### Results for crystals of space group P4mm: formation energy, mean nearest-neighbour distance and density

Listed are 12 crystals of space group P4mm with their formation energy, mean nearest-neighbour distance and density, as calculated by LDA in SIESTA 5.4.2.

```
crystal     formation energy (eV/atom)  mean nearest-neighbour distance (Å)  density (g/cm³)
Li2Be2CS                         -0.51                                2.053            2.130
MgTiO3                           -3.17                                1.875            3.449
Ge4SnTe4Se                        0.09                                2.842            6.051
Sc2CuAg                          -0.15                                2.732            6.274
Sr2SnPbO6                        -2.32                                2.167            6.915
CoRhSb2O6                        -1.17                                1.985            7.376
MoSiGe                           -0.38                                2.602            7.839
In2BiSb                           0.00                                3.024            8.210
SnPbO2                           -1.44                                2.241            8.300
Al3NiIrRu                        -0.84                                2.511            9.600
RuBiO3                           -1.16                                2.058            9.671
Zn3Ag3Au2                        -0.14                                2.687           12.681
```

Values of the mean nearest-neighbour distance range from 1.875 Å for MgTiO3 to 3.024 Å for In2BiSb. Crystals with a higher formation energy tend to have a larger mean nearest-neighbour distance as well, though not without exceptions. The tendency does not hold for Li2Be2CS compared with SnPbO2. With formation energy values of -0.51 eV/atom and -1.44 eV/atom, their mean nearest-neighbour distances are 2.053 Å and 2.241 Å, so the mean nearest-neighbour distance of Li2Be2CS is smaller.